The minimum direct gaps in this table rest on calculations with HSE06@PBE in GPAW and cover 17 crystals of four elements. The calculations use crystal structures relaxed beforehand with another method, PBE. The calculations do not produce the mean atomic mass. The formula alone determines it.

<table>
<tr><th>crystal</th><th>structure</th><th>minimum direct gap (eV)</th><th>mean atomic mass (u)</th></tr>
<tr><td>MgZrB2O6</td><td>R-3</td><td>6.476</td><td>23</td></tr>
<tr><td>Li2NbAsO6</td><td>R3</td><td>4.668</td><td>28</td></tr>
<tr><td>Si2GeSnO8</td><td>R3m</td><td>4.937</td><td>31</td></tr>
<tr><td>Ba2Li2Mg2O5</td><td>P-3m1</td><td>3.555</td><td>38</td></tr>
<tr><td>YAlGaN3</td><td>P2_1</td><td>3.861</td><td>38</td></tr>
<tr><td>ZnHgC2O6</td><td>R-3</td><td>4.132</td><td>39</td></tr>
<tr><td>MgGe2TeO6</td><td>Fm-3m</td><td>3.574</td><td>39</td></tr>
<tr><td>NaLiBi2F12</td><td>R-3m</td><td>4.694</td><td>42</td></tr>
<tr><td>YGa9In2N12</td><td>P1</td><td>2.276</td><td>46</td></tr>
<tr><td>AlGa2In2N5</td><td>C222_1</td><td>1.646</td><td>47</td></tr>
<tr><td>ZnGa4HgS8</td><td>C2</td><td>2.579</td><td>57</td></tr>
<tr><td>Ba2H3Se6N</td><td>P-62m</td><td>1.346</td><td>64</td></tr>
<tr><td>InBSbP</td><td>P3m1</td><td>1.056</td><td>70</td></tr>
<tr><td>La2InBiO6</td><td>P-6m2</td><td>3.726</td><td>70</td></tr>
<tr><td>ZrSnPb2O6</td><td>P4mm</td><td>3.762</td><td>72</td></tr>
<tr><td>Na2SnPbI6</td><td>P4/m</td><td>1.493</td><td>113</td></tr>
<tr><td>Cs4ZrSnI12</td><td>R-3m</td><td>1.365</td><td>126</td></tr>
</table>

Crystals with a higher mean atomic mass tend to have a smaller minimum direct gap, though not in every case. One exception involves ZrSnPb2O6 and YGa9In2N12. The mean atomic mass of ZrSnPb2O6 (72 u) exceeds that of YGa9In2N12 (46 u), while its minimum direct gap (3.762 eV) is larger than that of YGa9In2N12 (2.276 eV). Likewise, NaLiBi2F12 has a higher mean atomic mass than Ba2Li2Mg2O5 (42 u against 38 u) and still a larger minimum direct gap (4.694 eV against 3.555 eV).